Density and volume per atom of crystals that contain hafnium

The following table gathers 7 crystals that contain hafnium, together with their density and volume per atom as calculated at the revPBE+D4 level in VASP 6.6.1. Unlike the other columns, the mean atomic mass was not calculated but simply follows from the formula of each crystal.

| crystal | structure | density (g/cm³) | mean atomic mass (u) | volume per atom (Å³) |
|---|---|---|---|---|
| HfSiO4 | I4_1/amd | 7.0 | 45 | 10.8 |
| HfO2 | Pnma | 11.8 | 70 | 9.8 |
| HfO2 | Pca2_1 | 10.5 | 70 | 11.1 |
| HfB2 | P6/mmm | 11.5 | 67 | 9.6 |
| HfC | rock salt | 12.8 | 95 | 12.3 |
| HfB | rock salt | 11.2 | 95 | 14.0 |
| HfO2 | fluorite | 10.9 | 70 | 10.7 |

- As for the volume per atom, the two ends of the range are marked by HfB with 14.0 Å³ and by HfB2 with 9.6 Å³.
- As a rule, though not without exceptions, the crystals whose volume per atom is larger are also those whose mean atomic mass is higher.
- Not every pair follows the trend. Compare HfSiO4 and HfO2 (Pnma): the volume per atom is 10.8 Å³ for HfSiO4 and 9.8 Å³ for HfO2 (Pnma), while the mean atomic mass is 45 u and 70 u, so here the mean atomic mass is lower for the crystal whose volume per atom is larger.
- Averaged over the 4 crystals that contain oxygen, the volume per atom comes to 10.6 Å³, compared with 12.0 Å³ for the rest of the table.